Calculated net spin moment per atom and density of states near the Fermi level for films with (100) faces

For 9 films with (100) faces, net spin moment per atom and density of states near the Fermi level were calculated with PBE, using Quantum ESPRESSO. The table gives the results.

| crystal | crystal structure | film | net moment per atom (μB) | DOS within 0.2 eV of the Fermi level (states/eV per atom) |
|---|---|---|---|---|
| V3Mn3S2O10(100) | – | 10 Å, S at the surface | 0.7 | 0.27 |
| CoSbO4(100) | I-4m2 | 7.8 Å | 0.3 | 0.40 |
| Mn2Al5(100) | P4/mbm | 8.8 Å | 0.7 | 0.54 |
| KMnP(100) | P4/nmm | 3.8 Å | 1.1 | 0.57 |
| YFe2B2(100) | I4/mmm | 3.6 Å | 0.7 | 0.74 |
| CoCu(100) | C2/m | 16.5 Å | 0.8 | 0.92 |
| Fe3Co2Ni(100) | Cmmm | 7.8 Å | 2.1 | 0.92 |
| Fe2CoNi(100) | I4/mmm | 5.5 Å | 2.0 | 1.26 |
| FeNi4(100) | C2/m | 10.8 Å | 1.1 | 1.33 |

Crystals with a larger net spin moment per atom mostly have a higher density of states near the Fermi level as well. The tendency does not always hold. For Fe3Co2Ni(100), the net spin moment per atom is larger than for FeNi4(100) (2.1 μB against 1.1 μB), and still its density of states near the Fermi level is lower (0.92 states/eV per atom against 1.33 states/eV per atom). FeNi4(100) has the highest density of states near the Fermi level in the table, 1.33 states/eV per atom. V3Mn3S2O10(100) has the lowest, 0.27 states/eV per atom. Averaged over the 3 crystals that contain nickel, the density of states near the Fermi level comes to 1.17 states/eV per atom. Over the others it comes to 0.57 states/eV per atom.